For 8 crystals of two elements, the densities of states near the Fermi level are given in the following table. The values were obtained from calculations with WC in Elk. Before these calculations, the crystal structures had been relaxed with PBE. No calculation is needed for the mean atomic mass, since it follows from the formula of each crystal.

| crystal | structure | mean atomic mass (u) | DOS within 0.2 eV of the Fermi level (states/eV per atom) |
|---|---|---|---|
| NbN | WC type | 53.46 | 0.116 |
| MoP | WC type | 63.46 | 0.406 |
| ZrRu | CsCl type | 96.15 | 0.316 |
| HfSe2 | fluorite | 112.14 | 0.297 |
| TbTe | WC type | 143.26 | 3.596 |
| TiW4 | C2/m | 156.65 | 0.630 |
| SnBi | NiAs type | 163.84 | 0.542 |
| SnBi | Cmce | 163.84 | 0.557 |

When the crystals are compared in pairs, the one with the higher density of states near the Fermi level usually also has the higher mean atomic mass. The trend does not hold everywhere. Compared with SnBi (NiAs type), TbTe has a higher density of states near the Fermi level (3.596 states/eV per atom against 0.542 states/eV per atom), but its mean atomic mass is lower (143.26 u against 163.84 u). The density of states near the Fermi level ranges from 0.116 states/eV per atom for NbN to 3.596 states/eV per atom for TbTe.